**Films with (100) faces: mean nearest-neighbour distance and surface energy from calculations**

The table below lists 13 films with (100) faces with their mean nearest-neighbour distance and surface energy. All of these values come from SevenNet-l3i5 calculations run in SevenNet 0.13.0.

```
crystal         crystal structure    film  mean nearest-neighbour distance (Å)  surface energy (J/m²)
VMnO4(100)                   Cmmm   6.4 Å                                1.830                    0.8
ZrSiGe2O8(100)               Cmmm   9.3 Å                                1.854                    0.8
AlIn2N3(100)               Cmc2_1  10.2 Å                                1.980                    1.3
TaNbN2(100)                  Imm2   7.2 Å                                2.070                    2.7
InAg2BS4(100)                 I-4  11.1 Å                                2.147                    0.5
CeNi2SiGe(100)               I4mm   4.1 Å                                2.370                    1.2
Ni3Cu(100)                 I4/mmm   5.3 Å                                2.444                    1.8
ZrTiSi2(100)               Pmn2_1   3.7 Å                                2.497                    1.9
GdPdRuSi2(100)              I-4m2   6.1 Å                                2.517                    1.5
ThMn2Ge2(100)              I4/mmm   6.0 Å                                2.536                    1.5
NbAs2(100)                   C2/m   8.1 Å                                2.598                    1.2
WMo(100)                     Cmmm   7.8 Å                                2.671                    4.2
TlBiSeS(100)                 C2/m  22.6 Å                                2.947                    0.1
```

The surface energy is highest for WMo(100) (4.2 J/m²) and lowest for TlBiSeS(100) (0.1 J/m²). In this table there is no clear connection between the mean nearest-neighbour distance and the surface energy.